**Results for crystals of four elements: band gaps**

For 8 crystals of four elements, band gaps were calculated with vdW-DF using SIESTA. The results are given below. Structures used here come from an earlier relaxation with r2SCAN+rVV10. Unlike the other columns, the mean atomic mass does not come from the calculations but from the formula.

| crystal | structure | band gap (eV) | mean atomic mass (u) |
|---|---|---|---|
| Sn2Te2SeS | P3m1 | 0.000 | 100.61 |
| Re2Te2SeS | P3m1 | 0.000 | 123.11 |
| Ca2GeSnF8 | P4mm | 3.957 | 35.29 |
| CrCoS2Br2 | P2_1/m | 0.000 | 55.81 |
| Mo2Te2SeS | P3m1 | 0.266 | 93.02 |
| GeSnPb2F8 | P4mm | 3.688 | 63.14 |
| W2Te2SeS | P3m1 | 0.478 | 122.32 |
| Sr2GeSnF8 | P4mm | 3.894 | 43.21 |

Averaged over the 5 entries that contain sulfur, the band gap is 0.149 eV, compared with 3.846 eV for the rest. Mean atomic mass and band gap tend to move in opposite directions here. Crystals with a higher mean atomic mass mostly show a smaller band gap. The tendency does not hold for W2Te2SeS compared with CrCoS2Br2. With mean atomic mass values of 122.32 u and 55.81 u, their band gaps are 0.478 eV and 0.000 eV, so the band gap of W2Te2SeS is larger.